The minimum direct gaps of crystals of space group P-4m2

This table gives the minimum direct gaps of 11 crystals of space group P-4m2. The figures were calculated, using LDA within Elk. Structural relaxation was carried out earlier with PBEsol and not repeated for these calculations. The mean atomic mass is simply read off from the formula of each crystal, not obtained from the calculations.

\begin{tabular}{lrr}
\hline
crystal & minimum direct gap (eV) & mean atomic mass (u) \\
\hline
Cd2TeS & 0.291 & 96 \\
GaAlSb2 & 0.409 & 85 \\
Zn2TeS & 0.789 & 73 \\
GaAlAs2 & 0.885 & 62 \\
YTaO4 & 2.807 & 56 \\
SiSnC2 & 2.056 & 43 \\
GaAlP2 & 1.537 & 40 \\
Si3Ge & 0.536 & 39 \\
ZnBeS2 & 3.017 & 35 \\
GeSiC2 & 1.806 & 31 \\
GaAlN2 & 2.863 & 31 \\
\hline
\end{tabular}

The minimum direct gap and the mean atomic mass tend to move in opposite directions: a larger minimum direct gap mostly goes with a lower mean atomic mass. One case running against this is YTaO4, whose minimum direct gap (2.807 eV) exceeds that of Si3Ge (0.536 eV) while its mean atomic mass (56 u) is higher than that of Si3Ge (39 u).